## Computed electron affinity, ionisation energy, mean nearest-neighbour distance and band gap in films that contain zinc

The table below lists the electron affinity, ionisation energy, mean nearest-neighbour distance and band gap of 16 films that contain zinc, which I calculated with PBEsol in the unnamed plane-wave code.

```
crystal,crystal structure,film,electron affinity (eV),ionisation energy (eV),mean nearest-neighbour distance (Å),band gap (eV)
ZnMoO4(001),P2/c,4.9 Å,4.6,7.84,1.79,3.24
ZnSnO3(001),C2/m,11.8 Å,6.1,7.77,1.95,1.64
BaZnF4(010),Cmc2_1,7.3 Å,2.7,7.34,2.09,4.64
Zn2Cd2SeS3(11-20),R3m,4.0 Å,3.7,5.96,2.34,2.26
Zn2Cd3Se2S3(11-20),R3m,4.0 Å,3.7,5.92,2.36,2.20
MgZnSe2(11-20),R3m,10.2 Å,3.8,5.89,2.44,2.13
Mg2Zn2TeSe3(11-20),–,"8 Å, Te at the surface",3.6,5.80,2.45,2.16
ZnAlNO(100),Pca2_1,8.2 Å,3.8,5.67,1.82,1.82
ZnHgSeS(11-20),R3m,16.3 Å,4.8,5.61,2.38,0.76
Mg2Zn2HgSe5(100),I-4m2,4.1 Å,3.8,5.59,2.43,1.81
Mg2Zn3Te5(010),R3m,6.6 Å,3.5,5.49,2.63,1.95
Mg2Zn2CdTe5(010),Imm2,8.9 Å,3.5,5.46,2.67,1.91
MgZn2Te3(100),Imm2,8.7 Å,3.3,5.42,2.62,2.07
MgZn2Cd2Te5(11-20),R3m,6.7 Å,3.6,5.32,2.66,1.67
MgZn2Hg2Te5(100),I-4m2,8.9 Å,4.0,5.05,2.67,1.03
SrZn2Sb2(11-20),P-3m1,9.0 Å,3.1,3.79,2.76,0.73
```

The mean nearest-neighbour distance ranged from 1.79 Å for ZnMoO4(001) up to 2.76 Å for SrZn2Sb2(11-20). There was a general tendency for a higher ionisation energy to go with a smaller mean nearest-neighbour distance. One exception was Zn2Cd2SeS3(11-20): its ionisation energy was higher than that of ZnAlNO(100) (5.96 eV against 5.67 eV), yet its mean nearest-neighbour distance was larger (2.34 Å against 1.82 Å).